## Overview of densities of states near the Fermi level in crystals of space group P-3m1

This table collects 6 crystals of space group P-3m1. Their densities of states near the Fermi level were calculated with VASP at the LDA level. The structures used here were relaxed beforehand with PBE. Unlike the other columns, the mean atomic mass is worked out from the formula alone.

| crystal | mean atomic mass (u) | DOS within 0.2 eV of the Fermi level (states/eV per atom) |
|---|---|---|
| VMnP2 | 42 | 0.83 |
| VMnAs2 | 64 | 0.86 |
| Zr4Mo2BN | 73 | 0.87 |
| Zr4Mo2NO | 73 | 0.89 |
| VMnSb2 | 87 | 1.03 |
| VMnBi2 | 131 | 1.09 |

- There is a general trend in the table for the mean atomic mass to be higher where the density of states near the Fermi level is higher.
- The density of states near the Fermi level increases step by step through VMnP2 0.83 states/eV per atom, VMnAs2 0.86 states/eV per atom, VMnSb2 1.03 states/eV per atom, VMnBi2 1.09 states/eV per atom, a series in which only one element changes, down a single group.
- At the upper end of the density of states near the Fermi level range is VMnBi2, with 1.09 states/eV per atom. At the lower end is VMnP2, with 0.83 states/eV per atom.